We calculate the outward shift of the neighbours, maximum shift of a host atom and defect formation energy of 12 tungsten vacancies with PET-OMat-S, running UPET, and collect the results in this table.

```
crystal    crystal structure                                                                defect  mean outward shift of neighbours (Å)  max. shift of a host atom (Å)  defect formation energy (eV)
NbW2Se3S3                  –                      W vacancy (site 2 of 2), sheet, cell of 26 atoms                                 0.029                            0.1                         5.403
NbW3                    Cmmm                             W vacancy (8-fold site), cell of 35 atoms                                −0.033                            0.0                         3.821
NbAlWC                P6_3mc                                           W vacancy, cell of 31 atoms                                −0.045                            0.1                         1.658
WMoAsP3                   Cm                                           W vacancy, cell of 35 atoms                                −0.034                            0.3                         1.894
TaWMoP3                 P3m1                                           W vacancy, cell of 23 atoms                                −0.053                            0.1                         1.931
WMoSi4                  C2/m                                           W vacancy, cell of 35 atoms                                −0.038                            0.1                         3.453
Tl2WCl6                Fm-3m                                           W vacancy, cell of 35 atoms                                 0.356                            0.8                         1.220
ZrW2                I4_1/amd  W vacancy, −2.4% biaxial strain in the (001) plane, cell of 23 atoms                                −0.036                            0.1                         3.289
W3Mo5                   Pmmm                    W vacancy (next to 6 Mo and 2 W), cell of 31 atoms                                −0.026                            0.0                         3.133
Al5NiW2               P4/mmm                           W vacancy (next to 12 Al), cell of 31 atoms                                 0.033                            0.5                         0.255
W2B                   I4/mcm    W vacancy, −2% biaxial strain in the (001) plane, cell of 23 atoms                                −0.023                            0.1                         2.069
W2Si3Ge                 Amm2                   W vacancy (next to 2 Ge and 8 Si), cell of 35 atoms                                −0.040                            0.1                         3.041
```

The W vacancy in NbW2Se3S3 has the highest defect formation energy in the table, at 5.403 eV, and the W vacancy in Al5NiW2 has the lowest, at 0.255 eV. The data show a tendency for the maximum shift of a host atom to fall as the defect formation energy rises, so crystals with a higher defect formation energy mostly show a smaller maximum shift of a host atom.

The tendency does not hold for the W vacancy in NbW2Se3S3 and the W vacancy in W3Mo5. Although the W vacancy in NbW2Se3S3 has a higher defect formation energy (5.403 eV, against 3.133 eV for the W vacancy in W3Mo5), its maximum shift of a host atom of 0.1 Å is larger than the 0.0 Å of the W vacancy in W3Mo5. The mean defect formation energy is 3.627 eV among the 3 crystals that contain niobium and 2.254 eV among the others. All defects are neutral. Their energies assume that atoms are exchanged with the pure elements.